The 14 crystals that contain oxygen in the table below are compared by their maximum atomic spin moments, which were computed with VASP at the r2SCAN level. These calculations start from crystal structures which had been relaxed with PBE+U beforehand. The mean atomic mass is included for comparison, and it is obtained from the chemical formula rather than from the calculations.

| crystal | structure | max. spin moment of an atom (μB) | mean atomic mass (u) |
|---|---|---|---|
| VZnTlO4 | P2_1 | 0.0 | 54.96 |
| NaNi2BiO4 | P4/nmm | 0.0 | 51.67 |
| NaSrVO4 | Pnma | 0.0 | 32.22 |
| V2In3O9 | P2_1 | 1.0 | 42.17 |
| CrTl5O4 | Pmmn | 1.9 | 113.79 |
| Cs2CrAg3O4 | Ibam | 1.9 | 70.54 |
| LiYCrO4 | P2_1/c | 1.9 | 30.26 |
| RbK7Co2O6 | C2/m | 2.5 | 35.81 |
| AlInCo3O6 | Cm | 2.6 | 37.69 |
| Na2CoAgO3 | P-1 | 2.9 | 37.25 |
| Cr11AgO17 | R3m | 3.4 | 32.82 |
| MnAg2GeO5 | P4/nmm | 3.8 | 47.03 |
| FeI3O9 | P6_3 | 4.1 | 44.66 |
| Rb2Mn2FeO4 | C2/c | 4.4 | 44.52 |

Among the 3 crystals that contain vanadium, the maximum atomic spin moment averages 0.3 μB, whereas the other crystals average 2.7 μB. In this table, the maximum atomic spin moment and the mean atomic mass do not seem to be related in any clear way.